Table of electronic permittivity, birefringence, minimum direct gap and maximum zone-centre phonon frequency without LO shift for crystals of space group I-4

Each of the 12 crystals of space group I-4 in the table was calculated with r2SCAN in the unnamed plane-wave code, and the columns give the resulting electronic permittivity, birefringence, minimum direct gap and maximum zone-centre phonon frequency without LO shift.

```
crystal,electronic relative permittivity,"birefringence, extraordinary less ordinary index",minimum direct gap (eV),"max. phonon at Γ, no LO shift (cm⁻¹)"
LuYV2O8,4.716,-0.1035,3.056,845
LaYV2O8,4.554,-0.0804,3.324,848
LiCdAgSiS4,5.079,-0.0561,2.436,515
Na2AlGaS4,4.019,0.0020,3.797,451
BPO4,2.529,0.0066,8.473,1128
LiZnPS4,4.530,0.0176,3.503,548
BeTeO4,2.860,0.0362,3.769,845
LiGaSiSe4,5.434,0.0472,3.215,428
GeSnS4,5.200,0.0570,2.592,392
MgAlGaSe4,5.343,0.0580,2.933,364
Mg2SiGeN4,4.423,0.0731,4.157,827
LiPbBO4,4.175,0.0776,2.160,910
```

Of all entries, BPO4 has the highest maximum zone-centre phonon frequency without LO shift, 1128 cm⁻¹, and MgAlGaSe4 the lowest, 364 cm⁻¹. The electronic permittivity generally runs against the maximum zone-centre phonon frequency without LO shift: a higher maximum zone-centre phonon frequency without LO shift mostly comes with a lower electronic permittivity.

LuYV2O8 has a higher maximum zone-centre phonon frequency without LO shift than Na2AlGaS4 (845 cm⁻¹ against 451 cm⁻¹), yet its electronic permittivity is higher: 4.716 against 4.019. The electronic permittivity of LaYV2O8 is 4.554 and that of BeTeO4 is 2.860, although their maximum zone-centre phonon frequency without LO shift is nearly the same: 848 cm⁻¹ against 845 cm⁻¹. The mean maximum zone-centre phonon frequency without LO shift is 915 cm⁻¹ among the 5 crystals that contain oxygen and 504 cm⁻¹ among the others.